## Crystals of space group Cmcm, with Fermi velocity, density of states near the Fermi level and formation energy

Here are 12 crystals of space group Cmcm. The Fermi velocity, density of states near the Fermi level and formation energy in each row come from PBEsol calculations run in SIESTA.

| crystal | mean Fermi velocity (×10⁵ m/s) | DOS within 0.2 eV of the Fermi level (states/eV per atom) | formation energy (eV/atom) |
|---|---|---|---|
| ZrSi | 5.030 | 0.274 | -1.045 |
| YSi | 4.350 | 0.529 | -0.959 |
| HfSi | 5.418 | 0.253 | -0.917 |
| TiSi | 3.382 | 0.374 | -0.857 |
| NbSi | 5.063 | 0.556 | -0.649 |
| CaSi | 3.828 | 0.467 | -0.629 |
| BaSi | 3.531 | 0.339 | -0.576 |
| HfNi | 3.418 | 0.625 | -0.512 |
| ZrNi | 3.119 | 0.689 | -0.468 |
| MgAg | 11.788 | 0.297 | -0.182 |
| ZrCu | 2.469 | 0.916 | -0.112 |
| ZrAg | 3.247 | 0.936 | -0.038 |

Crystals with a higher density of states near the Fermi level mostly have a lower Fermi velocity. Compare NbSi and BaSi. The density of states near the Fermi level of NbSi is higher, 0.556 states/eV per atom against 0.339 states/eV per atom, but its Fermi velocity is higher: 5.063 ×10⁵ m/s against 3.531 ×10⁵ m/s. Down one group of the periodic table: TiSi 0.374 states/eV per atom, ZrSi 0.274 states/eV per atom, HfSi 0.253 states/eV per atom. The density of states near the Fermi level goes down at each step. The density of states near the Fermi level ranges from 0.253 states/eV per atom for HfSi up to 0.936 states/eV per atom for ZrAg. Split the table: 7 crystals contain silicon. Their mean density of states near the Fermi level is 0.399 states/eV per atom, against 0.693 states/eV per atom for the rest.